The table below holds longitudinal speed of sound, Young's modulus and elastic constant C11 for 9 crystals of space group R-3m. All values were calculated with SevenNet-0 using SevenNet.

```
crystal     longitudinal speed of sound (km/s)  Young's modulus (GPa)  C11 (GPa)
Cs2ClF                                    2.64                  18.18       25.7
Au4Ru                                     3.02                  67.02      212.9
BaReF6                                    3.28                  30.86       59.3
LiSbF4                                    3.87                  43.82       92.9
Fe2NiPt                                   4.59                 110.22      253.3
CoNi3Pd4                                  4.73                 139.64      240.2
TaV2Co6Ni3                                5.56                 169.86      317.9
Mg2ZnCdO4                                 6.43                 155.18      245.1
Sc4InN5                                   7.56                 230.71      312.9
```

The highest elastic constant C11 belongs to TaV2Co6Ni3 (317.9 GPa) and the lowest to Cs2ClF (25.7 GPa). In most rows a higher elastic constant C11 goes with a higher Young's modulus. Fe2NiPt vs CoNi3Pd4: the elastic constant C11 of Fe2NiPt is higher (253.3 GPa vs 240.2 GPa), its Young's modulus lower (110.22 GPa vs 139.64 GPa). Contrary to the trend. The 3 crystals that contain fluorine average 59.3 GPa in elastic constant C11. The others average 263.7 GPa.